# Elastic constant C13, volume per atom and formation energy of crystals that contain tellurium

The workflow computed elastic constant C13, volume per atom and formation energy for 15 crystals that contain tellurium. It used PET-OMat-S as the method and UPET as the program. The results are collected in the following table.

| crystal | structure | C13 (GPa) | volume per atom (Å³) | formation energy (eV/atom) |
|---|---|---|---|---|
| MgZn2Hg3Te6 | P3m1 | 20.21 | 34.066 | -0.363 |
| Mg2Cd2HgTe5 | P3m1 | 20.75 | 35.738 | -0.566 |
| Zn4Cd4Te7Se | P3m1 | 22.52 | 32.056 | -0.475 |
| MnHgTe2 | R3m | 22.90 | 34.198 | -0.131 |
| MgZn3CdTe5 | R3m | 23.52 | 31.870 | -0.537 |
| ZnCd4Te4Se | R3m | 23.62 | 33.647 | -0.481 |
| MgHg3Te2Se2 | P3m1 | 24.69 | 33.079 | -0.369 |
| Mg2HgTe3 | I-4m2 | 29.22 | 35.275 | -0.634 |
| MgHgTeSe | P4/mmm | 31.35 | 25.744 | -0.472 |
| CuBiTe2 | P3m1 | 31.76 | 33.453 | 0.001 |
| Mg2AlCuTe4 | I-42m | 33.92 | 31.147 | -0.592 |
| Hg4TeSe2S | P4/mmm | 34.27 | 25.306 | 0.001 |
| ThInTe | P4/nmm | 44.08 | 30.067 | -0.806 |
| Ga2TeS2 | I4/mmm | 53.57 | 20.453 | -0.004 |
| TbLuTe2 | R-3m | 57.91 | 28.525 | -1.212 |

The elastic constant C13 ranges from 20.21 GPa for MgZn2Hg3Te6 to 57.91 GPa for TbLuTe2. In this table, a higher elastic constant C13 tends to go with a smaller volume per atom. The tendency has exceptions. Compare Mg2HgTe3 with Zn4Cd4Te7Se. The elastic constant C13 is 29.22 GPa for Mg2HgTe3 and 22.52 GPa for Zn4Cd4Te7Se, so it is higher for Mg2HgTe3. The volume per atom is 35.275 Å³ for Mg2HgTe3 and 32.056 Å³ for Zn4Cd4Te7Se, which is larger for Mg2HgTe3. Averaged over the 4 crystals that contain zinc, the elastic constant C13 is 22.47 GPa. Averaged over the others, it is 34.95 GPa.